This table covers 6 crystals of space group P2_1/c. For each crystal it gives the lattice thermal conductivity at 300 K, lattice parameter c and lattice parameter b. The values come from calculations with PBEsol, run in the unnamed plane-wave code.

\begin{tabular}{lrrr}
\hline
crystal & lattice thermal conductivity at 300 K (W/(m K)) & c (Å) & b (Å) \\
\hline
TiO2 & 11 & 5.002 & 4.861 \\
HfO2 & 12 & 5.271 & 5.177 \\
ZrO2 & 11 & 5.295 & 5.212 \\
CoAs2 & 28 & 5.907 & 5.804 \\
RhAs2 & 29 & 6.149 & 6.073 \\
IrAs2 & 31 & 6.170 & 6.077 \\
\hline
\end{tabular}

In most cases, the crystal with the higher lattice thermal conductivity at 300 K also has the larger lattice parameter b. HfO2 and ZrO2 go against this tendency. The lattice thermal conductivity at 300 K of HfO2 is higher, at 12 W/(m K) against 11 W/(m K). Yet its lattice parameter b is smaller, at 5.177 Å against 5.212 Å. The 3 crystals that contain oxygen have a mean lattice thermal conductivity at 300 K of 11 W/(m K). The remaining crystals have a mean of 29 W/(m K).